### Crystals of three elements compared by volume per atom and elastic constant C13

For 17 crystals of three elements, the volume per atom and elastic constant C13 were calculated with MACE-MPA-0 using MACE 0.3.16, and the results are collected below.

| crystal | structure | volume per atom (Å³) | C13 (GPa) |
|---|---|---|---|
| CoMoSi2 | P4/mmm | 12.150 | 196.25 |
| LaMg2Mn | P4/mmm | 23.479 | 28.91 |
| Al5PtW2 | P4/mmm | 15.104 | 125.29 |
| LiInTe2 | R3m | 33.405 | 11.09 |
| NiSn3P4 | I-42m | 22.932 | 60.46 |
| ZrCuN2 | R-3m | 11.000 | 97.35 |
| ZnPb2S3 | P-3m1 | 23.299 | 48.19 |
| Cd2AsCl | R-3m | 25.035 | 26.64 |
| TaNbS8 | P422 | 19.155 | 9.30 |
| Fe2NiPt | R3m | 13.027 | 108.72 |
| VWN2 | P4/mmm | 9.317 | 153.90 |
| BaAu4Sb2 | R-3m | 25.707 | 34.96 |
| Cd2SeO | P-4m2 | 22.197 | 55.44 |
| Pt6TeSe5 | R32 | 20.065 | 89.14 |
| Ta5W5N12 | P321 | 10.778 | 180.02 |
| ZrV2Si2 | I4/mmm | 15.230 | 88.56 |
| ZrSi4C5 | R3m | 11.696 | 103.91 |

Looking at the elastic constant C13, TaNbS8 is at the low end of the table with 9.30 GPa and CoMoSi2 at the high end with 196.25 GPa. The volume per atom mostly falls as the elastic constant C13 rises.

ZnPb2S3 and TaNbS8 go against this: ZnPb2S3 has an elastic constant C13 of 48.19 GPa and TaNbS8 one of 9.30 GPa, but the volume per atom is 23.299 Å³ for ZnPb2S3 and 19.155 Å³ for TaNbS8, so that of ZnPb2S3 is larger. On average, the elastic constant C13 comes to 153.07 GPa for the 3 crystals that contain tungsten and to 68.49 GPa for the remaining ones.